We look at 12 crystals of space group Pm in this table. The formation energy, band gap and mean nearest-neighbour distance were calculated with r2SCAN+rVV10, using VASP 6.6.1. The column for mean atomic mass needs no calculation. The formula gives it directly.

| crystal | mean atomic mass (u) | formation energy (eV/atom) | band gap (eV) | mean nearest-neighbour distance (Å) |
|---|---|---|---|---|
| Ge4TeSeO2 | 66.14 | −0.540 | 0.000 | 2.22 |
| Sc3Ge2BiTe8 | 107.85 | −0.787 | 0.000 | 2.88 |
| TiPt3Si4 | 93.18 | −0.637 | 0.000 | 2.44 |
| TiSnSeS3 | 56.95 | −0.961 | 0.000 | 2.50 |
| Si2Ge11Sn3 | 75.70 | 0.072 | 0.000 | 2.47 |
| Ge11Sn5 | 87.03 | 0.081 | 0.000 | 2.52 |
| Ge4Te3Se | 94.04 | −0.068 | 0.323 | 2.74 |
| Ge3SnTeSe3 | 87.64 | −0.188 | 0.738 | 2.62 |
| SnSeS | 76.58 | −0.500 | 1.035 | 2.62 |
| Ge8Se7S | 72.87 | −0.225 | 1.057 | 2.54 |
| Ge2SeS | 64.07 | −0.263 | 1.151 | 2.46 |
| Mg2ZnGe3O6 | 35.66 | −1.744 | 1.372 | 1.91 |

Of all crystals here, Sc3Ge2BiTe8 has the largest mean nearest-neighbour distance: 2.88 Å. Mg2ZnGe3O6 has the smallest mean nearest-neighbour distance: 1.91 Å. In most cases a higher mean atomic mass goes with a larger mean nearest-neighbour distance. TiPt3Si4 and Ge8Se7S break the pattern. TiPt3Si4 has the higher mean atomic mass, at 93.18 u against 72.87 u. Its mean nearest-neighbour distance, 2.44 Å, is smaller than the 2.54 Å of Ge8Se7S.